**Table of minimum direct gaps for crystals that contain tellurium**

I calculated minimum direct gaps for 14 crystals that contain tellurium with r2SCAN, using GPAW. The results are collected in the table below. The geometries had been relaxed with PBE+D3(BJ) before I ran these calculations. Unlike the other values, the mean atomic mass follows from the formula alone.

| crystal | structure | mean atomic mass (u) | minimum direct gap (eV) |
|---|---|---|---|
| BiSbTeSe2 | R3m | 123.26 | 0.6 |
| W3MoTe4Se4 | Pmm2 | 122.81 | 1.0 |
| W2TeSe3 | Pmc2_1 | 122.03 | 1.1 |
| InSbTeSe2 | R3m | 104.42 | 1.1 |
| MoTeSe | P6_3mc | 100.84 | 1.4 |
| Ga3InTe2Se2 | P3m1 | 92.14 | 0.3 |
| Ga2In2TeSe3 | P3m1 | 91.70 | 0.2 |
| In4TeSeS2 | P3m1 | 91.25 | 0.4 |
| MoTeS | P6_3mc | 85.20 | 1.5 |
| Ga4TeSe3 | P3m1 | 80.43 | 0.9 |
| Mo2TeSeS2 | P3m1 | 77.10 | 0.5 |
| Ga6TeSe3S2 | P321 | 70.58 | 1.5 |
| Ga4TeSeS2 | P3m1 | 68.70 | 0.5 |
| Al4TeSeS2 | P3m1 | 47.33 | 1.6 |

I see no clear relation between the minimum direct gap and the mean atomic mass in this table. Among the entries, 4 crystals contain indium. Their mean minimum direct gap comes to 0.5 eV, while the remaining crystals give 1.1 eV.